**Minimum direct gap and volume per atom for crystals that contain selenium**

The values in the table are not measured but calculated: minimum direct gap and volume per atom for 7 crystals that contain selenium, obtained with optB88-vdW in CP2K.

```
crystal     structure  minimum direct gap (eV)  volume per atom (Å³)
LiAlSe2         I-42d                    3.021                23.354
WSeS            P-3m1                    1.668                20.015
ZrHfSe4         P-3m1                    1.110                25.650
AlCd2AgSe4      I-42m                    0.698                27.733
SnPSe3           C2/m                    0.498                29.453
Pb2SeS         P4/mmm                    0.406                29.354
GaInSeS           R3m                    0.323                26.378
```

Of the crystals in the table, LiAlSe2 has the largest minimum direct gap, 3.021 eV, and GaInSeS the smallest, 0.323 eV. Here the volume per atom and the minimum direct gap tend to move in opposite directions. A case that runs against it is SnPSe3, whose volume per atom of 29.453 Å³ exceeds the 26.378 Å³ of GaInSeS, while its minimum direct gap of 0.498 eV is larger than the value for GaInSeS, 0.323 eV.